Calculated median optical transition energy and refractive index at 589 nm of crystals of three elements

The table below lists the median optical transition energy and refractive index at 589 nm of 8 crystals of three elements, calculated at the G0W0+BSE level with VASP 6.6.1. All calculations were carried out on structures that had been relaxed beforehand using HSE06.

```
crystal,structure,median optical transition energy (eV),refractive index at 589 nm
Mg3ZnSe4,P-43m,5.741,2.443
Mg3ZnS4,P-43m,6.640,2.238
Si5SnN8,Pm,9.368,2.153
YAlO3,cubic perovskite,8.806,2.137
GeCO4,I-4,12.552,1.711
GeSnO4,I-4,9.769,1.673
KCdF3,cubic perovskite,13.283,1.484
NaCdF3,cubic perovskite,11.282,1.452
```

Across the table, the refractive index at 589 nm generally runs opposite to the median optical transition energy: where the median optical transition energy is higher, the refractive index at 589 nm is usually lower. Not all pairs follow the trend. For Si5SnN8, the median optical transition energy is higher than for YAlO3 (9.368 eV against 8.806 eV), while the refractive index at 589 nm of Si5SnN8 (2.153) is higher than that of YAlO3 (2.137). Among the crystals in the table, KCdF3 has the highest median optical transition energy (13.283 eV), whereas Mg3ZnSe4 has the lowest (5.741 eV).